### Crystals of space group Pa-3 compared by lattice parameter a and band gap

Using SIESTA and PBE, the lattice parameter a and band gap were calculated for 7 crystals of space group Pa-3, as listed in the table below.

| crystal | a (Å) | band gap (eV) |
|---|---|---|
| CdP2 | 6.4034 | 0.00 |
| AlHO2 | 4.8103 | 5.15 |
| PtSb2 | 6.5809 | 0.00 |
| HfO2 | 5.1923 | 3.78 |
| MgH2 | 4.8205 | 2.72 |
| PtAs2 | 6.1041 | 0.00 |
| PtP2 | 5.7677 | 0.97 |

AlHO2 and MgH2 have nearly the same lattice parameter a (4.8103 Å and 4.8205 Å) but clearly different band gaps (5.15 eV and 2.72 eV). As a rule, the band gap goes down as the lattice parameter a goes up, though not in every case. HfO2 does not fit this tendency. Its lattice parameter a is larger than that of MgH2 (5.1923 Å against 4.8205 Å), yet its band gap is larger (3.78 eV against 2.72 eV). For the 3 crystals that contain platinum, the mean band gap is 0.32 eV, while the other crystals average 2.91 eV. Band gaps calculated with PBE are usually smaller than measured ones.